Calculations with r2SCAN, run in VASP, provide the density of states near the Fermi level, surface energy and work function of the 9 films that contain carbon listed below.

| crystal | crystal structure | film | DOS within 0.2 eV of the Fermi level (states/eV per atom) | surface energy (J/m²) | work function (eV) |
|---|---|---|---|---|---|
| ScIn3C3(11-20) | P-6m2 | 7.6 Å | 0.340 | -0.2 | 3.7 |
| TiMoC(100) | I-4m2 | 6.3 Å | 0.683 | 2.2 | 4.0 |
| YNiC2(010) | Amm2 | 6.7 Å | 0.503 | 2.3 | 4.3 |
| Nb2PC(11-20) | P6_3/mmc | 4.9 Å | 0.484 | 2.4 | 4.3 |
| Ta2CN(110) | Cmc2_1 | 12.4 Å | 0.432 | 2.9 | 3.0 |
| TaNbC2(11-20) | R-3m | 7.9 Å | 0.420 | 3.4 | 3.8 |
| ZrTiC2(11-20) | R-3m | 8.0 Å | 0.372 | 3.5 | 3.7 |
| LiC6(10-10) | P6/mmm | 3.7 Å | 0.169 | 3.8 | 6.4 |
| ZrHfC2(10-10) | R-3m | 5.7 Å | 0.640 | 4.0 | 4.0 |

The extremes of the density of states near the Fermi level in this set are TiMoC(100), at 0.683 states/eV per atom, and LiC6(10-10), at 0.169 states/eV per atom, the former being the highest and the latter the lowest. The surface energy and the density of states near the Fermi level show no evident connection across these crystals.